This section treats 12 films with (010) faces that contain selenium. The table gives their electron affinity, band gap and mean nearest-neighbour distance, each computed with r2SCAN in the unnamed code.

```
crystal,crystal structure,film,electron affinity (eV),band gap (eV),mean nearest-neighbour distance (Å)
InCdAgSe3(010),Cm,8.5 Å,4.3,1.48,2.5742
Zn4CdTeSe4(010),Imm2,6.2 Å,3.7,1.50,2.4642
Pb3Se2S(010),Immm,9.1 Å,3.5,1.13,2.9522
Mg2CdSeS2(010),Cmc2_1,7.1 Å,3.4,3.05,2.4170
Cu2SiSe3(010),Cc,11.6 Å,4.8,0.49,2.2995
Mg2CdSe3(010),Cc,6.3 Å,3.4,2.75,2.5291
La2SeNF(010),C2/m,8.1 Å,1.8,2.19,2.4084
ZnGaAgSe3(010),Cm,8.0 Å,3.9,1.98,2.4130
FeAsSe(010),P2_1/c,5.8 Å,4.6,0.28,2.2888
Ga10Hg5Te4Se6(010),–,"9 Å, Te at the surface",4.1,0.79,2.6112
Ag2SnTe2Se(010),Cmc2_1,13.4 Å,4.5,0.57,2.6749
Ag2SiSe3(010),Cmc2_1,10.8 Å,4.1,1.44,2.3600
```

The electron affinity and the band gap largely run against each other: where the electron affinity is larger, the band gap is usually smaller. InCdAgSe3(010) and Pb3Se2S(010) depart from the trend. With an electron affinity of 4.3 eV, InCdAgSe3(010) exceeds Pb3Se2S(010) (3.5 eV), yet the band gap of InCdAgSe3(010), 1.48 eV, is larger than that of Pb3Se2S(010), 1.13 eV.